## Point defects in crystals that contain germanium and their maximum atomic spin moment and maximum gap near the Fermi level

For each of 9 point defects in crystals that contain germanium, the maximum atomic spin moment and maximum gap near the Fermi level were calculated using PBE as implemented in Quantum ESPRESSO, and the results are collected in the following table.

```
crystal      crystal structure                      defect  max. spin moment of an atom (μB)  max. gap near the Fermi level (eV)
Si3Ge2O10                   C2  Al-doped, cell of 30 atoms                              0.14                               4.388
RbKAl2Ge2O8                 P3                     4.17% H                              0.10                               2.816
Hf2SiGeO8                  I-4                     12.5% N                              0.54                               2.722
Hf2GeO6                   C222                     4.17% N                              0.61                               2.624
SiGeO4                      C2   N-doped, cell of 36 atoms                              0.62                               2.389
ZrHfGe2O8                  I-4  Bi-doped, cell of 24 atoms                              0.14                               2.295
In2SiGeO7                   Cm  Hg-doped, cell of 44 atoms                              0.15                               1.751
Ge2SiN4                 P2_1/m   C-doped, cell of 28 atoms                              0.40                               1.604
CdCu2GeS4               Pmn2_1  Cl-doped, cell of 32 atoms                              0.13                               0.313
```

No clear relation between the maximum atomic spin moment and the maximum gap near the Fermi level is apparent in this table. The values of maximum atomic spin moment span the interval between 0.10 μB, for RbKAl2Ge2O8 with 4.17% H, and 0.62 μB, for N-doped SiGeO4.